## A table of minimum direct gap, volume per atom and effective electron mass for crystals that contain titanium

This table collects calculated minimum direct gap, volume per atom and effective electron mass for 10 crystals that contain titanium, obtained with r2SCAN in VASP 6.6.1.

```
crystal                minimum direct gap (eV)  volume per atom (Å³)  electron mass (mₑ)
TiRhAs (half-Heusler)                     2.01                  16.8                 0.6
Ba3Zr2TiO9 (P4/mmm)                       2.39                  14.2                 0.8
TiPt2SnS8 (C2/m)                          0.97                  21.1                 0.4
CaZrTiPbO6 (F-43m)                        3.00                  13.0                 0.7
Hf4Ti2SiGeO16 (P-4m2)                     4.29                  11.6                 1.8
Ca2TiSiO6 (Fm-3m)                         2.88                  10.2                 1.1
TiSi2GeO8 (Pm)                            1.79                   8.8                 1.1
Ba3HfTi2O9 (Pmm2)                         2.95                  13.5                 0.9
HfTi3O8 (Cm)                              3.00                  12.1                 0.7
Ti2SnPbO6 (Amm2)                          1.85                  12.7                 1.0
```

Crystals with a larger volume per atom mostly have a smaller effective electron mass. Compared with HfTi3O8, Ba3HfTi2O9 has a larger volume per atom (13.5 Å³ against 12.1 Å³) but a larger effective electron mass (0.9 mₑ against 0.7 mₑ), which runs against the trend. For the 3 crystals that contain silicon, the mean volume per atom comes to 10.2 Å³. The remaining crystals have a mean of 14.8 Å³. TiPt2SnS8 has the largest volume per atom in the table, 21.1 Å³, and TiSi2GeO8 has the smallest, 8.8 Å³.